### Maximum atomic spin moment and gap between filled and empty levels of aluminium-doped crystals

These 9 aluminium-doped crystals are listed with their maximum atomic spin moment and gap between filled and empty levels, which we calculated with LDA in CP2K. Before these calculations, the structures had been relaxed with PBEsol.

| crystal | crystal structure | defect | max. spin moment of an atom (μB) | gap between filled and empty levels (eV) |
|---|---|---|---|---|
| CsGeBr3 | R3m | Al-doped, cell of 35 atoms | 0.30 | 0.000 |
| Si3N4 | I-43d | Al-doped, cell of 28 atoms | 0.10 | 0.000 |
| Si3Ge3N8 | C2 | Al-doped, cell of 28 atoms | 0.10 | 0.000 |
| ZrSiO4 | F-43m | Al-doped, cell of 24 atoms | 0.15 | 0.000 |
| SiGeO4 | C222_1 | Al-doped, cell of 24 atoms | 0.18 | 0.029 |
| SiO2 | P3_221 | Al-doped, cell of 54 atoms | 0.20 | 0.031 |
| GeC3O8 | C2 | Al-doped, cell of 24 atoms | 0.30 | 0.116 |
| In2SiGeO7 | Cm | Al-doped, cell of 44 atoms | 0.41 | 0.269 |
| ScFeBi2O6 | R3 | Al-doped, cell of 40 atoms | 4.08 | 0.995 |

For the 6 crystals that contain silicon, the mean maximum atomic spin moment comes to 0.19 μB. The others average 1.56 μB. A larger maximum atomic spin moment usually comes with a larger gap between filled and empty levels here, with some exceptions. Compare Al-doped CsGeBr3 and Al-doped SiGeO4. The maximum atomic spin moment of Al-doped CsGeBr3 is larger (0.30 μB against 0.18 μB), but its gap between filled and empty levels is smaller (0.000 eV against 0.029 eV).